Distance to the site's neighbours, density of states near the Fermi level and substitution energy of gold-doped crystals

Here we have 8 gold-doped crystals, and for each one the table lists the distance to the site's neighbours, density of states near the Fermi level and substitution energy, all calculated with r2SCAN+rVV10 in the unnamed code.

| crystal | crystal structure | defect | mean distance to neighbours (Å) | DOS within 0.4 eV of the Fermi level (states/eV per atom) | substitution energy (eV) |
|---|---|---|---|---|---|
| FeNi3 | Cu3Au type | Au-doped, cell of 32 atoms | 2.5627 | 0.629 | 0.9 |
| Ni2Ge | P6_3/mmc | Au-doped, cell of 36 atoms | 2.6699 | 0.537 | 1.2 |
| CuPt7 | Fm-3m | Au-doped, cell of 32 atoms | 2.7706 | 1.076 | 0.5 |
| AlPt3 | I4/mcm | Au-doped, cell of 32 atoms | 2.7823 | 0.460 | 0.6 |
| Ti | hcp | Au-doped, cell of 36 atoms | 2.8927 | 1.135 | -0.8 |
| Sb | R-3m | Au-doped, cell of 32 atoms | 2.9442 | 0.285 | 0.6 |
| Al3NiCuPt | R3m | Au-doped, cell of 24 atoms | 2.7813 | 0.436 | -0.1 |
| AlCuPt2 | P4/mmm | Au-doped, cell of 32 atoms | 2.7549 | 0.202 | 0.9 |

There's a trend here: go to a higher substitution energy and the distance to the site's neighbours tends to be smaller. Take Au-doped Sb and Au-doped Al3NiCuPt, though. The substitution energy of Au-doped Sb is higher, 0.6 eV to -0.1 eV, but its distance to the site's neighbours, at 2.9442 Å, is larger than the 2.7813 Å of Au-doped Al3NiCuPt. If we take just the 3 crystals that contain nickel, their distance to the site's neighbours averages 2.6713 Å, against 2.8289 Å for the other crystals. Of all the crystals here, Au-doped Sb gives the largest distance to the site's neighbours, 2.9442 Å, and Au-doped FeNi3 the smallest distance to the site's neighbours, 2.5627 Å. So all defects here are neutral, with energies for atoms exchanged with the pure elements.